## Computed volume per atom and density for a set of crystals of space group Amm2

Listed below are 7 crystals of space group Amm2 with their volume per atom and density. All values were computed with r2SCAN using VASP.

| crystal | volume per atom (Å³) | density (g/cm³) |
|---|---|---|
| AlAgS2 | 21.134 | 3.908 |
| AlGa2SbP4 | 21.379 | 4.001 |
| MgZn | 17.880 | 4.165 |
| ZrTi9Ge6 | 16.420 | 6.054 |
| Zr2HfTiO8 | 10.882 | 6.826 |
| TaMoSi2Ge2 | 14.770 | 8.963 |
| Pd5PtGe3 | 15.188 | 11.481 |

The density and the volume per atom broadly move in opposite directions across the table. Pd5PtGe3 and Zr2HfTiO8 depart from this. Pd5PtGe3 has the higher density (11.481 g/cm³ against 6.826 g/cm³), yet its volume per atom is larger (15.188 Å³ against 10.882 Å³).

The mean atomic mass of Pd5PtGe3 is 105.0 u, that of Zr2HfTiO8 is 44.7 u. Since density is mean atomic mass over volume per atom, the heavier atoms make Pd5PtGe3 denser than Zr2HfTiO8, despite its larger volume per atom. The density ranges from 3.908 g/cm³ for AlAgS2 to 11.481 g/cm³ for Pd5PtGe3.

It should be kept in mind that such calculations do not establish whether these crystals can all be made. Some exist only on paper.